Each of the 9 crystals that contain phosphorus in the table was calculated with PBEsol in VASP 6.6.1, and the columns give the resulting formation energy, static permittivity and refractive index.

\begin{tabular}{lrrr}
\hline
crystal & formation energy (eV/atom) & static relative permittivity & long-wavelength refractive index \\
\hline
AlBPN (I2\_12\_12\_1) & -0.5010 & 19.36 & 3.3 \\
AlInP2 (P-4m2) & -0.3742 & 12.09 & 3.1 \\
Al2GaAsP2 (Imm2) & -0.4692 & 11.73 & 3.1 \\
Zn2InPN4 (I-4) & -0.3890 & 11.34 & 2.4 \\
Al3As2P (I-4m2) & -0.4745 & 11.20 & 3.0 \\
Al3GaP4 (Cm) & -0.5297 & 11.14 & 3.0 \\
YScP2O8 (I-4m2) & -3.0754 & 11.12 & 1.9 \\
LaPO4 (I4\_1/amd) & -3.1193 & 10.35 & 1.8 \\
ZnAlPS (R3m) & -0.7028 & 9.92 & 2.7 \\
\hline
\end{tabular}

The static permittivity generally follows the refractive index: a higher refractive index mostly comes with a higher static permittivity. The tendency does not hold for Al3GaP4 and Zn2InPN4. With 3.0 against 2.4, Al3GaP4 leads in refractive index, while its static permittivity of 11.14 is lower than the 11.34 of Zn2InPN4. Of all entries, AlBPN has the highest static permittivity, 19.36, and ZnAlPS the lowest, 9.92. The results say nothing about whether all of these crystals can be made, and some of them exist only on paper.